### Calculated maximum atomic spin moment and density of states near the Fermi level of crystals of two elements

Here you will find 10 crystals of two elements, each with its maximum atomic spin moment and density of states near the Fermi level. None of these values are measured. They come from PBEsol calculations run in the unnamed plane-wave code.

```
crystal   structure  max. spin moment of an atom (μB)  DOS within 0.2 eV of the Fermi level (states/eV per atom)
VPt       CsCl type                             1.587                                                       1.74
TiAu           Pmma                             0.394                                                       0.97
SmGd      NiAs type                             7.375                                                       4.78
CoRu             Pm                             1.436                                                       1.34
MnO        wurtzite                             4.130                                                       0.16
CrRh3    Cu3Au type                             1.620                                                       0.90
FeCo2          Cmcm                             2.370                                                       1.14
FeGe          P2_13                             1.093                                                       0.84
NiAg       I4_1/amd                             0.265                                                       1.22
Ni5Pd3           Pm                             0.791                                                       1.96
```

We see no clear connection between the maximum atomic spin moment and the density of states near the Fermi level of these crystals. SmGd has the largest maximum atomic spin moment in the table, at 7.375 μB. The smallest maximum atomic spin moment belongs to NiAg, at 0.265 μB.